Crystals of space group Amm2: effective hole mass and mean nearest-neighbour distance

Table of effective hole mass and mean nearest-neighbour distance for 14 crystals of space group Amm2. The calculations were done in GPAW with PBEsol.

```
crystal,hole mass (mₑ),mean nearest-neighbour distance (Å)
Si3SnC4,0.459,1.92
MgZn3O4,0.607,1.94
TaPb2AsO6,0.343,1.96
PbTiO3,0.450,1.98
Zr2HfSnO8,1.493,2.05
Hf3SnO8,1.450,2.05
TaPb2SbO6,0.479,2.06
TaPb2BiO6,0.599,2.07
SrTaPbBiO6,0.623,2.07
KHf2BiO6,1.735,2.14
Li5PS4Cl2,1.364,2.23
Mg2Zn2TeS3,0.400,2.41
Zn4Te2SeS,0.206,2.44
KYHf2S6,0.812,2.57
```

Knowing the mean nearest-neighbour distance here doesn't tell you much about the effective hole mass. KHf2BiO6 comes out with the largest effective hole mass, 1.735 mₑ. The smallest effective hole mass belongs to Zn4Te2SeS, at 0.206 mₑ. Mean effective hole mass: 1.373 mₑ for the 4 crystals that contain hafnium, 0.553 mₑ for all others.